The Young's modulus, Debye temperature and density shown for these 10 crystals that contain caesium come from PBE calculations run in the unnamed plane-wave code.

| crystal | structure | Young's modulus (GPa) | elastic Debye temperature (K) | density (g/cm³) |
|---|---|---|---|---|
| CsF | rock salt | 25 | 159.94 | 4.41 |
| Cs2SnCl6 | Fm-3m | 11 | 117.29 | 3.18 |
| CsInWMoO8 | P3m1 | 34 | 213.02 | 4.21 |
| CsGaF4 | I-4m2 | 11 | 130.21 | 3.53 |
| Cs2Pb2IBr5 | I4/mmm | 20 | 123.20 | 4.48 |
| Cs4TiGeCl12 | R-3m | 11 | 124.42 | 3.01 |
| Cs2Rb3KBr6 | Cmmm | 17 | 129.73 | 3.77 |
| CsS2O6 | R-3m | 151 | 518.15 | 4.69 |
| CsYZnTe3 | Cmcm | 24 | 137.56 | 4.93 |
| Cs2TiCl6 | Fm-3m | 11 | 124.69 | 2.94 |

- As a rule, the density is higher where the Young's modulus is higher, with some exceptions.
- One exception is CsInWMoO8. It has a higher Young's modulus than Cs2Pb2IBr5, 34 GPa against 20 GPa, but a lower density, 4.21 g/cm³ against 4.48 g/cm³.
- For the 3 crystals that contain chlorine, the mean density comes to 3.04 g/cm³. For the others it comes to 4.29 g/cm³.
- The density ranges from 2.94 g/cm³ for Cs2TiCl6 to 4.93 g/cm³ for CsYZnTe3.